**Zirconium-doped crystals, maximum atomic spin moment and distance to the site's neighbours**

For 9 zirconium-doped crystals, maximum atomic spin moment and distance to the site's neighbours were calculated with PBEsol in the unnamed plane-wave code, and the table gives the results.

```json
[
  {"crystal": "V2O5", "crystal structure": "Pmmn", "defect": "Zr-doped, cell of 28 atoms", "max. spin moment of an atom (μB)": 0.43, "mean distance to neighbours (Å)": 2.038},
  {"crystal": "TiNbO4", "crystal structure": "I-4m2", "defect": "Zr-doped, cell of 30 atoms", "max. spin moment of an atom (μB)": 0.35, "mean distance to neighbours (Å)": 2.083},
  {"crystal": "ScAl2GaN4", "crystal structure": "Pm", "defect": "Zr-doped, +3% biaxial strain in the (010) plane, cell of 32 atoms", "max. spin moment of an atom (μB)": 0.14, "mean distance to neighbours (Å)": 2.105},
  {"crystal": "CaF2", "crystal structure": "fluorite", "defect": "Zr-doped, cell of 24 atoms", "max. spin moment of an atom (μB)": 1.05, "mean distance to neighbours (Å)": 2.336},
  {"crystal": "Co", "crystal structure": "fcc", "defect": "Zr-doped, cell of 27 atoms", "max. spin moment of an atom (μB)": 1.68, "mean distance to neighbours (Å)": 2.560},
  {"crystal": "TaNb2Co3", "crystal structure": "P4/mmm", "defect": "Zr-doped, cell of 24 atoms", "max. spin moment of an atom (μB)": 1.37, "mean distance to neighbours (Å)": 2.701},
  {"crystal": "In4CuAg3Te8", "crystal structure": "P-4", "defect": "Zr-doped, cell of 32 atoms", "max. spin moment of an atom (μB)": 0.43, "mean distance to neighbours (Å)": 2.778},
  {"crystal": "BaLa2MnS5", "crystal structure": "I4/mcm", "defect": "Zr-doped, cell of 36 atoms", "max. spin moment of an atom (μB)": 3.73, "mean distance to neighbours (Å)": 2.784},
  {"crystal": "HfFe2", "crystal structure": "cubic Laves", "defect": "Zr-doped, cell of 24 atoms", "max. spin moment of an atom (μB)": 1.76, "mean distance to neighbours (Å)": 2.894}
]
```

Crystals with a larger distance to the site's neighbours mostly have a larger maximum atomic spin moment as well. Zr-doped ScAl2GaN4 and Zr-doped V2O5 go against this tendency. The distance to the site's neighbours of Zr-doped ScAl2GaN4 is 2.105 Å and that of Zr-doped V2O5 is 2.038 Å, but the maximum atomic spin moment of Zr-doped ScAl2GaN4, 0.14 μB, is smaller than that of Zr-doped V2O5, 0.43 μB. Zr-doped In4CuAg3Te8 and Zr-doped BaLa2MnS5 match in distance to the site's neighbours (2.778 Å against 2.784 Å) but not in maximum atomic spin moment (0.43 μB against 3.73 μB). Of all entries, Zr-doped BaLa2MnS5 has the largest maximum atomic spin moment (3.73 μB) and Zr-doped ScAl2GaN4 the smallest (0.14 μB).